Data for point defects in crystals that contain selenium: calculated distance to the site's neighbours and maximum gap near the Fermi level

The table below lists the distance to the site's neighbours and maximum gap near the Fermi level of 15 point defects in crystals that contain selenium. All values were calculated with PBEsol in GPAW.

```
crystal	crystal structure	defect	mean distance to neighbours (Å)	max. gap near the Fermi level (eV)
Sn3SeS5	–	20% I, sheet	3.06	1.209
Ge4Se3S	–	I-doped, sheet, cell of 32 atoms	3.02	0.251
HfSeS	–	14.3% I, sheet	3.00	0.739
Sr3CaSe4	Pm-3m	Ag-doped, cell of 32 atoms	2.94	1.848
ScSb3Te2Se4	–	Cd-doped, sheet, cell of 20 atoms	2.93	1.048
Ga2TeSe	–	5.56% Cd, sheet	2.73	1.079
Ge2TeSe	–	5.56% Li, sheet	2.72	0.531
PtSn2Se5S	–	16.7% In, sheet	2.71	0.863
Ga2HgSe4	I-4	Sn-doped, cell of 35 atoms	2.71	0.701
Al2TeSe	–	Bi-doped, sheet, cell of 36 atoms	2.70	1.223
In2HgSe4	I-4	Au-doped, cell of 35 atoms	2.58	0.368
HfSe2	–	Pt-doped, sheet, cell of 36 atoms	2.55	0.432
ZrSe2	–	7.14% P, sheet	2.53	0.206
ZnCdSe2	P-4m2	25% Cu	2.41	0.693
Zn2SeS	P-4m2	25% Al, +0.5% biaxial strain in the (001) plane	2.38	1.568
```

No clear connection between the distance to the site's neighbours and the maximum gap near the Fermi level can be seen in these data. Ge2TeSe with 5.56% Li and Bi-doped Al2TeSe have nearly the same distance to the site's neighbours (2.72 Å and 2.70 Å), but clearly different maximum gaps near the Fermi level: 0.531 eV and 1.223 eV.